### Crystals of space group P4/mmm compared by band gaps

None of the values below were measured. The band gaps of these 7 crystals of space group P4/mmm were calculated with HSE03 in the unnamed code. These values rest on structures that had already been relaxed with a different method, r2SCAN. The mean atomic mass is not a result of the calculations. It follows directly from the chemical formula.

| crystal | band gap (eV) | mean atomic mass (u) |
|---|---|---|
| HfZnPd6 | 0.00 | 110.3 |
| HfTiPd6 | 0.00 | 108.1 |
| Sr2NbInO6 | 1.14 | 47.9 |
| SrTi2PbO6 | 3.01 | 48.7 |
| Ba2ZrHfO6 | 4.57 | 64.0 |
| Sr2ZrHfO6 | 4.76 | 54.1 |
| Ca2ZrHfO6 | 4.77 | 44.6 |

By and large, the higher the mean atomic mass, the smaller the band gap. Not every pair fits. With a mean atomic mass of 64.0 u, Ba2ZrHfO6 is ahead of Sr2NbInO6 at 47.9 u, but its band gap of 4.57 eV is larger than the 1.14 eV of Sr2NbInO6. The band gap declines steadily along Ca2ZrHfO6 4.77 eV, Sr2ZrHfO6 4.76 eV, Ba2ZrHfO6 4.57 eV, where one element is swapped for the next one down its group. Among the 3 crystals that contain zirconium, the mean band gap is 4.70 eV. For all the others it is 1.04 eV.